Below are mean nearest-neighbour distance, elastic constant C33 and transverse speed of sound for 16 crystals that contain oxygen. They come from calculations with PET-OMAD-S, carried out in UPET 0.3.1.

```
crystal            mean nearest-neighbour distance (Å)  C33 (GPa)  transverse speed of sound (km/s)
Bi2TeO2 (I4/mmm)                                  2.55     103.74                             1.922
KAgO (I4/mmm)                                     2.25      54.86                             1.743
SrAuO2 (P4/mmm)                                   2.25     112.53                             2.247
CdO (wurtzite)                                    2.19     101.71                             1.406
In6MoO12 (R-3)                                    2.02     271.53                             3.059
MoTe3O12 (R-3)                                    1.95     160.07                             3.905
CdTiO3 (R-3)                                      1.94     204.64                             2.890
Li2ZrMoO6 (R3)                                    1.93     209.85                             3.739
Li2TaAsO6 (R-3)                                   1.89     288.71                             4.136
Re3MoO12 (P4/mmm)                                 1.87     626.80                             4.407
Rb3TaO8 (I-42m)                                   1.86      37.39                             1.524
Mg3ZnSi2O8 (R-3m)                                 1.78     325.76                             4.878
InPO4 (I4_1/amd)                                  1.66     384.45                             3.449
ScPO4 (I4_1/amd)                                  1.65     392.15                             4.756
SiO2 (P3_221)                                     1.62      92.08                             3.974
CO2 (P4_32_12)                                    1.37     212.38                             6.592
```

The elastic constant C33 is highest for Re3MoO12, with 626.80 GPa, and lowest for Rb3TaO8, with 37.39 GPa. In most pairs of crystals, the one with the higher transverse speed of sound also has the higher elastic constant C33. The tendency does not hold for SiO2 and CdTiO3. Although SiO2 has the higher transverse speed of sound, 3.974 km/s compared with 2.890 km/s, its elastic constant C33 of 92.08 GPa is lower than the 204.64 GPa of CdTiO3.